### Calculated minimum direct gap and lattice parameter a of crystals of the CdI2 type

The table below lists minimum direct gap and lattice parameter a for 6 crystals of the CdI2 type, all calculated at the r2SCAN+D4 level with VASP 6.6.1.

| crystal | minimum direct gap (eV) | a (Å) |
|---|---|---|
| MgF2 | 7.88 | 3.052 |
| MgBr2 | 5.23 | 3.828 |
| SiSe2 | 1.47 | 3.481 |
| BeCl2 | 6.93 | 3.245 |
| MgCl2 | 6.46 | 3.616 |
| MgI2 | 4.53 | 4.160 |

Ranked by lattice parameter a, MgI2 stands at the top with 4.160 Å and MgF2 at the bottom with 3.052 Å. With some exceptions, the crystals whose minimum direct gap is larger show a smaller lattice parameter a. For MgBr2 and SiSe2, things go the other way: MgBr2 leads in minimum direct gap with 5.23 eV against 1.47 eV, but its lattice parameter a is larger, at 3.828 Å compared with 3.481 Å. With one element moving down its group, the lattice parameter a rises throughout: MgF2 3.052 Å, MgCl2 3.616 Å, MgBr2 3.828 Å, MgI2 4.160 Å.